Carbon-doped crystals that contain germanium compared by distance to the site's neighbours and gap between filled and empty levels

The table below lists the distance to the site's neighbours and gap between filled and empty levels of 14 carbon-doped crystals that contain germanium, calculated with PBE in GPAW.

```
crystal   crystal structure                                                              defect  mean distance to neighbours (Å)  gap between filled and empty levels (eV)
Si2GeN4               I-42d                                           C-doped, cell of 28 atoms                           1.8653                                     0.887
Si2Ge3Sn               Imm2  C-doped, +2.4% biaxial strain in the (001) plane, cell of 30 atoms                           2.1560                                     0.000
Si3Ge                  Imm2                                           C-doped, cell of 32 atoms                           2.0559                                     0.000
Si3Ge4Sn               Amm2                                           C-doped, cell of 32 atoms                           2.1066                                     0.025
Si2Ge                    Cm                                           C-doped, cell of 36 atoms                           2.0231                                     0.000
Si3Ge3N8               Imm2                                           C-doped, cell of 28 atoms                           1.9579                                     0.000
GeS                     R3m   C-doped, −3% biaxial strain in the (0001) plane, cell of 32 atoms                           1.7454                                     0.000
Ge                  diamond                                           C-doped, cell of 32 atoms                           2.1115                                     0.000
SiGe3                  P3m1                                           C-doped, cell of 32 atoms                           2.1559                                     0.000
Ge5SnN8                R-3m                                           C-doped, cell of 28 atoms                           2.0653                                     0.000
SiGe2Sn                P3m1                                           C-doped, cell of 36 atoms                           2.1321                                     0.000
SiGe                   P3m1                                           C-doped, cell of 54 atoms                           2.0787                                     0.322
Si5Ge                  P3m1                                           C-doped, cell of 36 atoms                           2.0110                                     0.480
SiGe5N8                R-3m                                           C-doped, cell of 28 atoms                           1.9845                                     0.000
```

Within this set of crystals, the gap between filled and empty levels and the distance to the site's neighbours vary without any clear connection between them. The distance to the site's neighbours is largest for C-doped Si2Ge3Sn, where it reaches 2.1560 Å, and smallest for C-doped GeS, where it comes to 1.7454 Å.